# A table of maximum atomic spin moment and maximum gap near the Fermi level for point defects in crystals that contain sulfur

The table below lists the maximum atomic spin moment and maximum gap near the Fermi level of 7 point defects in crystals that contain sulfur, all calculated with r2SCANh in VASP. For the geometry, the structures were taken as relaxed earlier with PBEsol.

```json
[
  {"crystal": "Mn2SiS4", "crystal structure": "Pnma", "defect": "Sb-doped, cell of 28 atoms", "max. spin moment of an atom (μB)": 4.50, "max. gap near the Fermi level (eV)": 0.72},
  {"crystal": "MnSO4", "crystal structure": "Cmcm", "defect": "12.5% N", "max. spin moment of an atom (μB)": 4.27, "max. gap near the Fermi level (eV)": 1.60},
  {"crystal": "Be3CdSe3S", "crystal structure": "R3m", "defect": "Sb-doped, cell of 32 atoms", "max. spin moment of an atom (μB)": 0.27, "max. gap near the Fermi level (eV)": 1.73},
  {"crystal": "BaPbS2", "crystal structure": "R-3m", "defect": "Sb-doped, cell of 28 atoms", "max. spin moment of an atom (μB)": 0.24, "max. gap near the Fermi level (eV)": 1.40},
  {"crystal": "CdS", "crystal structure": "wurtzite", "defect": "Cd vacancy, cell of 35 atoms", "max. spin moment of an atom (μB)": 0.21, "max. gap near the Fermi level (eV)": 1.83},
  {"crystal": "MgCdS2", "crystal structure": "P3m1", "defect": "Ag-doped, cell of 36 atoms", "max. spin moment of an atom (μB)": 0.19, "max. gap near the Fermi level (eV)": 2.29},
  {"crystal": "MgCdSeS", "crystal structure": "R3m", "defect": "H interstitial, cell of 29 atoms", "max. spin moment of an atom (μB)": 0.10, "max. gap near the Fermi level (eV)": 2.31}
]
```

Looking down the column, Sb-doped Mn2SiS4 has the largest maximum atomic spin moment in the table (4.50 μB), while the H interstitial in MgCdSeS has the smallest (0.10 μB). One trend stands out: when the maximum gap near the Fermi level is larger, the maximum atomic spin moment is in most cases smaller. Looking closely, MnSO4 with 12.5% N and Sb-doped BaPbS2 do not fit the pattern. The maximum gap near the Fermi level is 1.60 eV for MnSO4 with 12.5% N and 1.40 eV for Sb-doped BaPbS2, while the maximum atomic spin moment is 4.27 μB for MnSO4 with 12.5% N and 0.24 μB for Sb-doped BaPbS2, so the maximum atomic spin moment of MnSO4 with 12.5% N is larger. If we average separately, the 4 crystals that contain cadmium reach a mean maximum atomic spin moment of 0.19 μB, and the rest reach 3.00 μB.